**Band gap, ionisation energy and electron affinity of films that contain silver**

Here we have 12 films that contain silver, and for each one the table lists the band gap, ionisation energy and electron affinity, which we calculated with HSE06 in VASP. Before these calculations, the crystal structures had already been relaxed with r2SCAN.

| crystal | crystal structure | film | band gap (eV) | ionisation energy (eV) | electron affinity (eV) |
|---|---|---|---|---|---|
| Cs3K2AgSb2(11-20) | R-3m | 9.3 Å | 0.578 | 2.68 | 2.097 |
| BaAgBi(11-20) | P6_3/mmc | 9.8 Å | 0.853 | 3.80 | 2.944 |
| Ga2AgAsSe2(100) | I-4m2 | 8.0 Å | 0.410 | 4.79 | 4.379 |
| In2AgAsSe2(100) | I-4m2 | 10.7 Å | 0.193 | 4.81 | 4.614 |
| AgSbSe(010) | Pnma | 4.3 Å | 0.808 | 5.30 | 4.494 |
| CuAgS(010) | Cmcm | 13.4 Å | 1.259 | 5.50 | 4.236 |
| Ag2PdO2(010) | Immm | 4.5 Å | 0.434 | 5.56 | 5.121 |
| Ag2O(111) | Pn-3m | 5.4 Å | 1.594 | 5.96 | 4.367 |
| Ag2HgGeSe4(100) | I-42m | 8.8 Å | 1.070 | 6.19 | 5.121 |
| InAgSe2(110) | I-42d | 10.7 Å | 1.877 | 6.26 | 4.385 |
| Ag2O3(110) | Fdd2 | 16.2 Å | 0.897 | 7.03 | 6.130 |
| Zn2AgBO4(100) | I-42m | 7.1 Å | 2.125 | 7.36 | 5.239 |

The band gap spans from 0.193 eV for In2AgAsSe2(100) up to 2.125 eV for Zn2AgBO4(100). There's a tendency here. Where the band gap is larger, the ionisation energy is usually higher as well. Not every crystal fits, though. Cs3K2AgSb2(11-20) has a band gap of 0.578 eV against 0.193 eV for In2AgAsSe2(100), but its ionisation energy, at 2.68 eV, is lower than the 4.81 eV of In2AgAsSe2(100). Another case of the same kind is BaAgBi(11-20) next to Ag2PdO2(010). Here BaAgBi(11-20) sits at 0.853 eV in band gap and Ag2PdO2(010) at 0.434 eV, so BaAgBi(11-20) is the one whose band gap is larger. Even so, BaAgBi(11-20) has an ionisation energy of 3.80 eV, which is lower than the 5.56 eV of Ag2PdO2(010).